Listed below are 9 crystals of two elements with their density of states near the Fermi level and mean nearest-neighbour distance, as obtained from PBE+SOC calculations in SIESTA 5.4.2. The mean atomic mass is not a calculated result. It follows from the chemical formula.

```
crystal	DOS within 0.2 eV of the Fermi level (states/eV per atom)	mean nearest-neighbour distance (Å)	mean atomic mass (u)
GaP (WC type)	0.43	2.6308	50.35
Na2F (CdI2 type)	0.15	2.4003	21.66
ScSb (rock salt)	0.18	2.9519	83.36
ScN (rock salt)	0.02	2.2586	29.48
HgTe (rock salt)	0.55	3.0241	164.09
Pb7C (Amm2)	0.51	2.7637	182.80
MgAg (CsCl type)	0.29	2.8964	66.09
Sn7C (Amm2)	0.27	2.5807	105.37
CdTe (rock salt)	0.44	3.0463	120.00
```

Crystals with a higher mean atomic mass tend to have a higher density of states near the Fermi level. An exception is ScSb: its mean atomic mass is higher than that of GaP (83.36 u against 50.35 u), but its density of states near the Fermi level is lower (0.18 states/eV per atom against 0.43 states/eV per atom). ScN has the lowest density of states near the Fermi level in the table, at 0.02 states/eV per atom. The highest density of states near the Fermi level, 0.55 states/eV per atom, is found for HgTe.